# Calculated band gap and ionisation energy of films that contain nitrogen

The band gap and ionisation energy of 7 films that contain nitrogen were calculated with LAK by means of VASP. The values are reported in the table below. Prior to these calculations, the structures had been relaxed with PBE.

| crystal | crystal structure | film | band gap (eV) | ionisation energy (eV) |
|---|---|---|---|---|
| NbNO(110) | I4_1md | 8.4 Å | 2.15 | 6.556 |
| AlB2N3(100) | Imm2 | 8.2 Å | 2.96 | 5.908 |
| AlN(10-10) | wurtzite | 13.5 Å | 3.13 | 5.862 |
| Lu2YSc3In3N9(010) | – | 7 Å, Lu at the surface | 1.69 | 4.269 |
| ScN(001) | rock salt | 15.8 Å | 0.50 | 3.855 |
| LuSc2N3(010) | Immm | 4.6 Å | 1.10 | 3.390 |
| Y2Sc3N5(001) | – | 11 Å, Y at the surface | 0.62 | 2.504 |

At one end of the range lies NbNO(110), with an ionisation energy of 6.556 eV, and at the other end lies Y2Sc3N5(001), with an ionisation energy of 2.504 eV. In general, a higher ionisation energy is accompanied by a larger band gap, although the relation is not strict. An exception is provided by NbNO(110) and AlN(10-10). The ionisation energy is higher for NbNO(110), at 6.556 eV compared with 5.862 eV, yet the band gap of NbNO(110) is smaller, at 2.15 eV compared with 3.13 eV.